**Computed Drude plasma energy, product of resistivity and mean free path, mean nearest-neighbour distance and density of states near the Fermi level across crystals that contain nitrogen**

Calculations with r2SCAN in VASP gave the Drude plasma energy, product of resistivity and mean free path, mean nearest-neighbour distance and density of states near the Fermi level shown here. The set covers 14 crystals that contain nitrogen.

```
crystal    structure  Drude plasma energy (eV)  resistivity × mean free path (×10⁻¹⁶ Ω m²)  mean nearest-neighbour distance (Å)  DOS within 0.2 eV of the Fermi level (states/eV per atom)
ZrN        rock salt                     8.903                                       6.694                               2.2938                                                      0.327
Zr2WN3         P-3m1                     7.165                                       7.171                               2.2338                                                      0.446
HfTiNbN3        I4mm                     7.117                                       8.132                               2.1416                                                      0.312
ZrHfTiN3        P3m1                     6.898                                       8.221                               2.2151                                                      0.343
ZrHfTiN3        I4mm                     6.789                                       8.226                               2.1862                                                      0.332
NbMo2CN2        I4mm                     5.036                                       9.124                               2.0885                                                      0.528
TaRuN         P4/nmm                     4.981                                      11.255                               2.1382                                                      0.575
Mo2N          rutile                     4.185                                      11.594                               2.0178                                                      0.657
HfTiCN          P3m1                     4.313                                      13.221                               2.2029                                                      0.340
ZrHfTi2N2       Amm2                     3.693                                      14.939                               2.1443                                                      0.443
HfWCN           P3m1                     3.637                                      15.682                               2.2135                                                      0.369
NbAlN2          P3m1                     3.181                                      16.467                               1.9425                                                      0.442
ZrHf2N          Cmmm                     3.749                                      18.168                               2.2319                                                      0.416
Ca2N            R-3m                     2.802                                      32.604                               2.4262                                                      0.266
```

The product of resistivity and mean free path is largest for Ca2N and smallest for ZrN. The two values are 32.604 ×10⁻¹⁶ Ω m² and 6.694 ×10⁻¹⁶ Ω m². In most cases, where the product of resistivity and mean free path is larger, the Drude plasma energy is lower. The trend fails for ZrHf2N against HfWCN. Product of resistivity and mean free path: 18.168 ×10⁻¹⁶ Ω m² and 15.682 ×10⁻¹⁶ Ω m². Drude plasma energy: 3.749 eV and 3.637 eV. The Drude plasma energy of ZrHf2N is higher despite the larger product of resistivity and mean free path.